**Bulk modulus, mean nearest-neighbour distance and formation energy: values for crystals that contain tin**

Listed here are 18 crystals that contain tin with their bulk modulus, mean nearest-neighbour distance and formation energy. The values were calculated with PET-OMat-S, using UPET.

```
crystal,structure,bulk modulus (GPa),mean nearest-neighbour distance (Å),formation energy (eV/atom)
GaPt9Sn2,P-3m1,196.4,2.8109,-0.399
Ni2AuSn,Cmcm,143.8,2.6225,-0.117
SiGeSn2N4,Pmc2_1,110.0,1.9157,-0.219
Ni2CuAu3Sn2,Amm2,94.8,2.6219,-0.009
NiAuSn2,R3,92.0,2.6357,-0.192
CoCu2AuSn4,P3m1,84.0,2.6149,-0.071
Si9Sn,Cm,78.5,2.3830,0.052
Si4Ge4SnPbC2,Cm,75.9,2.2410,0.416
CuAu2Sn3,Cm,74.9,2.7228,-0.147
Si7Sn3C2,Cm,70.1,2.1623,0.362
Si5Ge6Sn,Pmm2,66.5,2.4400,0.048
Y2MgAu2Sn,P3m1,64.3,2.8675,-0.696
Cd3SnS4,Cmmm,63.4,2.7630,-0.479
Si3Sn4C,Pmm2,61.9,2.4425,0.422
CdSn3S4,Pm-3m,57.6,2.8855,-0.420
Ge2Sn2TeSe3,Pmmm,47.7,2.9522,-0.235
CdAg2SnTe3S,Cc,37.5,2.6500,-0.255
GeSn4PbTe6,C2/m,36.6,3.1285,-0.270
```

The formation energy is highest for Si3Sn4C and lowest for Y2MgAu2Sn, the two values being 0.422 eV/atom and -0.696 eV/atom. On the whole, the formation energy is lower where the mean nearest-neighbour distance is larger. Compared with SiGeSn2N4, Ni2CuAu3Sn2 has the larger mean nearest-neighbour distance (2.6219 Å against 1.9157 Å) and yet the higher formation energy (-0.009 eV/atom against -0.219 eV/atom). Averaged over the 3 crystals that contain carbon, the formation energy is 0.400 eV/atom. The remaining crystals average -0.227 eV/atom.